### Overview of minimum direct gap, ionisation energy and electron affinity for films that contain silicon

Here we collect 9 films that contain silicon and their minimum direct gap, ionisation energy and electron affinity. Every value was calculated with PBE, using SIESTA. The crystal structures had been relaxed with LDA before these calculations.

```
crystal,crystal structure,film,minimum direct gap (eV),ionisation energy (eV),electron affinity (eV)
Ti2Ni2SiGe(100),Pmn2_1,3.6 Å,0.18,4.233,4.1
Si2GeSnC2(11-20),P3m1,3.5 Å,0.95,4.579,4.0
Si2Ge5C(11-20),P3m1,3.8 Å,0.51,4.638,4.2
Si3Ge(11-20),P3m1,"9.6 Å, H-capped",1.78,4.642,3.3
SiC(110),zinc blende,"6.1 Å, H-capped",2.49,5.199,2.7
SiGeSnN4(010),P2_1/m,6.2 Å,0.71,5.691,5.0
SnSiO4(010),Cmmm,12.7 Å,1.74,7.210,5.5
SiPbO4(100),Pmn2_1,6.0 Å,0.41,7.377,7.0
SiO2(110),I-4,18.5 Å,4.11,7.868,3.8
```

The minimum direct gap ranges from 0.18 eV for Ti2Ni2SiGe(100) up to 4.11 eV for SiO2(110). There is a rough trend that the minimum direct gap is smaller where the electron affinity is larger. The trend breaks for SnSiO4(010) and Ti2Ni2SiGe(100). SnSiO4(010) has an electron affinity of 5.5 eV and Ti2Ni2SiGe(100) one of 4.1 eV, yet the minimum direct gap is 1.74 eV for SnSiO4(010) and 0.18 eV for Ti2Ni2SiGe(100), so larger for SnSiO4(010). The 5 crystals that contain germanium have a mean minimum direct gap of 0.83 eV, the others one of 2.19 eV.